**Calculated change in volume per atom, distance to the site's neighbours and density of states near the Fermi level of bismuth-doped crystals**

Calculations with r2SCAN in VASP give the change in volume per atom, distance to the site's neighbours and density of states near the Fermi level for the 14 bismuth-doped crystals in the table below.

```
crystal    crystal structure                      defect  change in volume (%)  mean distance to neighbours (Å)  DOS within 0.4 eV of the Fermi level (states/eV per atom)
Si3GeC2                 C222  Bi-doped, cell of 24 atoms                  2.84                             2.49                                                      0.080
Ta2NbN3                P-62m  Bi-doped, cell of 36 atoms                  2.94                             2.38                                                      0.137
Ag2F               CdI2 type  Bi-doped, cell of 27 atoms                  3.18                             2.65                                                      0.148
Pd2Si                  P-62m  Bi-doped, cell of 27 atoms                  4.65                             2.68                                                      0.182
HfSi2                   Cmcm  Bi-doped, cell of 30 atoms                  2.94                             2.84                                                      0.279
Zr2TaNbN4               Pmm2  Bi-doped, cell of 32 atoms                  2.95                             2.41                                                      0.334
ZrAg5Sn2                Pmm2  Bi-doped, cell of 32 atoms                  1.38                             3.13                                                      0.399
SnSb               rock salt  Bi-doped, cell of 32 atoms                  0.83                             3.13                                                      0.431
NbTe2                   C2/m  Bi-doped, cell of 27 atoms                 -0.36                             2.93                                                      0.461
TiNb2MoN4              P-6m2  Bi-doped, cell of 32 atoms                  3.95                             2.39                                                      0.509
Sc5Pb3              P6_3/mcm  Bi-doped, cell of 32 atoms                  0.02                             3.21                                                      0.706
ScTe               NiAs type  Bi-doped, cell of 36 atoms                  1.79                             3.17                                                      0.764
La4Sb3                 I-43d  Bi-doped, cell of 28 atoms                  0.24                             3.41                                                      0.926
Nb3Sn                  Pm-3n  Bi-doped, cell of 32 atoms                  0.40                             3.00                                                      1.065
```

The change in volume per atom is largest for Bi-doped Pd2Si, at 4.65 %, and smallest for Bi-doped NbTe2, at -0.36 %. As a rule of thumb, a larger distance to the site's neighbours goes with a smaller change in volume per atom in this table, with some exceptions. One exception: Bi-doped Pd2Si has a larger distance to the site's neighbours than Bi-doped Ta2NbN3 (2.68 Å against 2.38 Å), while its change in volume per atom is larger (4.65 % against 2.94 %).